## Density of states near the Fermi level and maximum atomic spin moment of point defects in crystals that contain cobalt

7 point defects in crystals that contain cobalt with their density of states near the Fermi level and maximum atomic spin moment, calculated with LDA in SIESTA. Before these calculations, all structures were relaxed with PBE.

```
crystal    crystal structure                      defect  DOS within 0.4 eV of the Fermi level (states/eV per atom)  max. spin moment of an atom (μB)
TiCoSi                 P-62m  As-doped, cell of 27 atoms                                                        0.8                              0.00
TaCo2            cubic Laves  Zr-doped, cell of 24 atoms                                                        1.5                              0.00
Co6WMo                 P-6m2                    16.7% Ni                                                        1.0                              0.00
Ti4Co7Ge6              Im-3m                    14.3% Au                                                        0.8                              0.00
BaCo2As2              I4/mmm                      25% Zn                                                        0.9                              0.48
Al3CoAg2                P3m1  Cd-doped, cell of 24 atoms                                                        0.5                              0.53
Co2NiRh                 Pmm2                      25% Ru                                                        1.5                              1.59
```

In this table, density of states near the Fermi level does not follow maximum atomic spin moment in any clear way.